Below are 10 crystals with the cubic perovskite structure that contain oxygen with their elastic constant C12 and lattice parameter a, all calculated with SevenNet-0 using SevenNet.

| crystal | C12 (GPa) | a (Å) |
|---|---|---|
| SrPbO3 | 44.07 | 4.2896 |
| HfSnO3 | 96.84 | 4.1438 |
| BaTaO3 | 97.74 | 4.1386 |
| SrSnO3 | 76.35 | 4.1127 |
| ScGaO3 | 63.39 | 4.0843 |
| CaNbO3 | 98.19 | 4.0480 |
| RuPbO3 | 165.97 | 4.0016 |
| NdIrO3 | 120.38 | 3.9997 |
| PbTiO3 | 115.13 | 3.9719 |
| SrGeO3 | 102.76 | 3.8590 |

Crystals with a larger lattice parameter a mostly have a lower elastic constant C12. RuPbO3 and SrGeO3 go against it. Although the lattice parameter a of RuPbO3 (4.0016 Å) is larger than that of SrGeO3 (3.8590 Å), its elastic constant C12 (165.97 GPa) is higher than the 102.76 GPa of SrGeO3.